### Density of states near the Fermi level, work function and energy above the bulk of sheets that contain tellurium

The table below lists 8 sheets that contain tellurium with their density of states near the Fermi level, work function and energy above the bulk, all calculated with PBE+D3(BJ) in GPAW.

\begin{tabular}{lrrrr}
\hline
crystal & form & DOS within 0.2 eV of the Fermi level (states/eV per atom) & work function (eV) & energy above the bulk (J/m²) \\
\hline
IrTe2 & 3 layers & 0.67 & 4.9 & 1.1 \\
PtTe & single layer & 0.58 & 4.6 & 1.0 \\
TaWTe4 & 2 layers & 0.54 & 4.9 & 0.7 \\
HfTaTe2S2 & 2 layers & 0.51 & 4.7 & 0.6 \\
ZrTiPTe2 & single layer & 0.48 & 5.0 & 0.6 \\
NbSnTe2Se2 & single layer & 0.36 & 5.1 & 0.5 \\
HfTe2 & 4 layers & 0.29 & 4.8 & 0.6 \\
LaYTe6 & single layer & 0.23 & 4.9 & 0.4 \\
\hline
\end{tabular}

The density of states near the Fermi level ranges from 0.23 states/eV per atom for LaYTe6 up to 0.67 states/eV per atom for IrTe2. There is a general tendency for the energy above the bulk to be higher in crystals whose density of states near the Fermi level is higher. An exception appears with NbSnTe2Se2 and HfTe2. The energy above the bulk of NbSnTe2Se2 is lower (0.5 J/m², against 0.6 J/m² for HfTe2), even though NbSnTe2Se2 has the higher density of states near the Fermi level (0.36 states/eV per atom, against 0.29 states/eV per atom).